### Calculated density of states near the Fermi level and work function for films with (110) faces

So what we're looking at is density of states near the Fermi level and work function for 9 films with (110) faces, all calculated with RPBE in SIESTA 5.4.2. One thing to keep in mind: the structures were relaxed beforehand with a different method, PBE.

| crystal | crystal structure | film | DOS within 0.2 eV of the Fermi level (states/eV per atom) | work function (eV) |
|---|---|---|---|---|
| ZrS(110) | P4/nmm | 7.7 Å | 0.536 | 2.8 |
| CaAl2C2(110) | P2/m | 10.0 Å | 0.216 | 3.0 |
| Ti2Zn(110) | I4/mmm | 6.4 Å | 1.562 | 3.3 |
| TiCo2Hg(110) | Heusler | 4.3 Å | 1.111 | 3.4 |
| TaWMo(110) | Fmm2 | 6.6 Å | 1.089 | 3.5 |
| ScTaGe4(110) | F222 | 8.9 Å | 0.532 | 3.5 |
| NbMo(110) | CsCl type | 9.1 Å | 0.860 | 3.9 |
| Fe4Ni3(110) | C2/m | 11.8 Å | 0.959 | 4.1 |
| Ni2RuSi6(110) | Immm | 9.5 Å | 0.364 | 4.9 |

For work function and density of states near the Fermi level, there's no clear pattern across the table. Among these crystals, Ni2RuSi6(110) has the largest work function, 4.9 eV, while ZrS(110) has the smallest, 2.8 eV.